Using VASP with PBEsol, the volume per atom, Drude plasma energy and minimum optical phonon frequency of 8 crystals that contain titanium were calculated, and they are listed in the following table.

```
crystal   structure  volume per atom (Å³)  Drude plasma energy (eV)  min. optical phonon at Γ (cm⁻¹)
Ti2In      P6_3/mmc                 17.88                      3.35                             48.8
Ti3Al2Mo      P-3m1                 15.62                      1.59                            140.2
TiAl2Rh      P4/mmm                 14.55                      4.81                            148.1
Ti3Cu2       I4/mmm                 14.36                      4.02                            152.1
TiTaC          P3m1                 13.14                      4.36                            168.8
Ti3InC        Pm-3m                 14.81                      2.83                            169.2
ZrTi2N         Cmmm                 14.73                      3.56                            177.0
Ti2CN        P4/mmm                  9.58                      5.89                            296.9
```

The highest Drude plasma energy belongs to Ti2CN, at 5.89 eV, while Ti3Al2Mo has the lowest, at 1.59 eV. As a tendency, the Drude plasma energy decreases as the volume per atom increases, so crystals with a larger volume per atom mostly show a lower Drude plasma energy. Compared with Ti3Al2Mo, Ti2In has a larger volume per atom (17.88 Å³ against 15.62 Å³) but a higher Drude plasma energy (3.35 eV against 1.59 eV), which runs against the trend.